# Computed maximum zone-centre phonon frequency without LO shift, minimum optical phonon frequency, formation energy and volume per atom for crystals of space group Pa-3

In a series of UPET calculations with PET-OMAD-S, the maximum zone-centre phonon frequency without LO shift, minimum optical phonon frequency, formation energy and volume per atom were determined for 8 crystals of space group Pa-3, and the table summarizes the outcome.

<table>
<tr><th>crystal</th><th>max. phonon at Γ, no LO shift (cm⁻¹)</th><th>min. optical phonon at Γ (cm⁻¹)</th><th>formation energy (eV/atom)</th><th>volume per atom (Å³)</th></tr>
<tr><td>PtAs2</td><td>274.9</td><td>99</td><td>-0.522</td><td>17.9</td></tr>
<tr><td>LiSb2</td><td>424.7</td><td>-61</td><td>0.047</td><td>22.9</td></tr>
<tr><td>PtP2</td><td>489.1</td><td>115</td><td>-0.780</td><td>15.4</td></tr>
<tr><td>PdAs2</td><td>257.9</td><td>92</td><td>-0.344</td><td>17.9</td></tr>
<tr><td>RuS2</td><td>420.9</td><td>173</td><td>-0.715</td><td>14.5</td></tr>
<tr><td>PdS2</td><td>425.9</td><td>88</td><td>-0.312</td><td>16.8</td></tr>
<tr><td>PdSe2</td><td>191.0</td><td>54</td><td>-0.303</td><td>19.4</td></tr>
<tr><td>PdTe2</td><td>170.4</td><td>51</td><td>-0.296</td><td>23.8</td></tr>
</table>

A general tendency emerges from the data, in that a lower minimum optical phonon frequency is usually found in crystals with a higher formation energy. Not all crystals follow the trend, as RuS2 and PtP2 show. The formation energy is higher for RuS2 (-0.715 eV/atom versus -0.780 eV/atom), but the minimum optical phonon frequency of RuS2, 173 cm⁻¹, is higher than that of PtP2, 115 cm⁻¹. At the upper end of the minimum optical phonon frequency values stands RuS2 with 173 cm⁻¹, and at the lower end stands LiSb2 with -61 cm⁻¹. The phonon frequencies are listed in the table below, and any negative value in it is to be read as an imaginary frequency. An imaginary frequency indicates that the structure, as computed, is not stable in this form.